The table lists the band gaps of 7 crystals of two elements, calculated with G0W0@PBEsol in VASP. All structures were relaxed with r2SCAN+rVV10 before these calculations. The mean atomic mass in the table is taken from the chemical formula, not from the calculations.

```
crystal  structure  band gap (eV)  mean atomic mass (u)
BN        P6_3/mmc           5.10                 12.41
Te2C          Pa-3           2.27                 89.07
MoTe2     P6_3/mmc           1.03                117.05
GaN          P-6m2           2.43                 41.87
WSe2      P6_3/mmc           1.32                113.93
WS2            R3m           1.56                 82.65
AlN          P-6m2           3.05                 20.49
```

The largest band gap in the table belongs to BN, at 5.10 eV. The smallest band gap belongs to MoTe2, at 1.03 eV. The band gap is mostly smaller where the mean atomic mass is higher, though not in every case. Te2C and WS2 run against this tendency: Te2C has the higher mean atomic mass (89.07 u against 82.65 u), yet its band gap is larger (2.27 eV against 1.56 eV). For the 3 crystals that contain nitrogen, the mean band gap is 3.53 eV. For the remaining crystals it is 1.54 eV.